A table of volume per atom, density and effective hole mass for crystals of four elements

We start with 7 crystals of four elements. Their volume per atom, density and effective hole mass were calculated with PBEsol in GPAW 26.7.0, and the table shows the results.

<table>
<tr><th>crystal</th><th>volume per atom (Å³)</th><th>density (g/cm³)</th><th>hole mass (mₑ)</th></tr>
<tr><td>InCuW2O8 (C2/c)</td><td>11.477</td><td>8.13</td><td>1.56</td></tr>
<tr><td>KScHf2O6 (Amm2)</td><td>13.733</td><td>6.49</td><td>1.76</td></tr>
<tr><td>MgFePbH6 (F-43m)</td><td>9.101</td><td>5.95</td><td>2.57</td></tr>
<tr><td>Cd3PbSeS3 (P3m1)</td><td>27.631</td><td>5.41</td><td>0.41</td></tr>
<tr><td>Mg4ZnCdO6 (P-3m1)</td><td>10.014</td><td>5.13</td><td>1.23</td></tr>
<tr><td>Al6Sb2As3P (Cm)</td><td>24.413</td><td>3.75</td><td>0.24</td></tr>
<tr><td>K2Be2AsP (P-6m2)</td><td>21.336</td><td>2.62</td><td>0.36</td></tr>
</table>

The volume per atom ranges from 9.101 Å³ for MgFePbH6 up to 27.631 Å³ for Cd3PbSeS3. A larger volume per atom and a smaller effective hole mass tend to go together in these crystals, even if not every crystal fits the pattern. One exception is worth pointing out: KScHf2O6 has a larger volume per atom than Mg4ZnCdO6 (13.733 Å³ against 10.014 Å³), but its effective hole mass is larger, 1.76 mₑ compared with 1.23 mₑ. Averaged over the 3 crystals that contain oxygen, the volume per atom is 11.741 Å³. For the remaining crystals the average is 20.620 Å³.